The table gives the density and volume per atom calculated for 19 crystals of two elements. The calculations were performed with VASP at the SVWN5 level.

```json
[
  {"crystal": "PbS", "structure": "rock salt", "density (g/cm³)": 8.0, "volume per atom (Å³)": 25.0},
  {"crystal": "AlN", "structure": "zinc blende", "density (g/cm³)": 3.3, "volume per atom (Å³)": 10.3},
  {"crystal": "PtSe2", "structure": "CdI2 type", "density (g/cm³)": 10.2, "volume per atom (Å³)": 19.2},
  {"crystal": "TiO2", "structure": "I4_1/amd", "density (g/cm³)": 4.0, "volume per atom (Å³)": 11.0},
  {"crystal": "GaN", "structure": "zinc blende", "density (g/cm³)": 6.3, "volume per atom (Å³)": 11.1},
  {"crystal": "PbO", "structure": "P4/nmm", "density (g/cm³)": 9.7, "volume per atom (Å³)": 19.1},
  {"crystal": "HfB2", "structure": "P6/mmm", "density (g/cm³)": 11.6, "volume per atom (Å³)": 9.5},
  {"crystal": "ZnS", "structure": "zinc blende", "density (g/cm³)": 4.3, "volume per atom (Å³)": 18.6},
  {"crystal": "SrO", "structure": "rock salt", "density (g/cm³)": 5.3, "volume per atom (Å³)": 16.3},
  {"crystal": "SnSe", "structure": "Pnma", "density (g/cm³)": 6.5, "volume per atom (Å³)": 25.2},
  {"crystal": "CdSe", "structure": "zinc blende", "density (g/cm³)": 5.8, "volume per atom (Å³)": 27.3},
  {"crystal": "CdS", "structure": "zinc blende", "density (g/cm³)": 5.0, "volume per atom (Å³)": 24.0},
  {"crystal": "GaSb", "structure": "zinc blende", "density (g/cm³)": 5.7, "volume per atom (Å³)": 27.7},
  {"crystal": "PbSe", "structure": "rock salt", "density (g/cm³)": 8.6, "volume per atom (Å³)": 27.6},
  {"crystal": "SnO2", "structure": "rutile", "density (g/cm³)": 7.0, "volume per atom (Å³)": 11.9},
  {"crystal": "EuS", "structure": "rock salt", "density (g/cm³)": 6.9, "volume per atom (Å³)": 22.2},
  {"crystal": "SnTe", "structure": "rock salt", "density (g/cm³)": 6.8, "volume per atom (Å³)": 30.3},
  {"crystal": "PbTe", "structure": "rock salt", "density (g/cm³)": 8.6, "volume per atom (Å³)": 32.5},
  {"crystal": "FeO", "structure": "rock salt", "density (g/cm³)": 6.9, "volume per atom (Å³)": 8.7}
]
```

When the density is compared with the volume per atom, no clear pattern emerges. The density is obtained as the mean atomic mass in u divided by the volume per atom in Å³, multiplied by 1.6605 to give g/cm³. The 4 crystals that contain lead have a mean density of 8.7 g/cm³, compared with 6.4 g/cm³ for the others.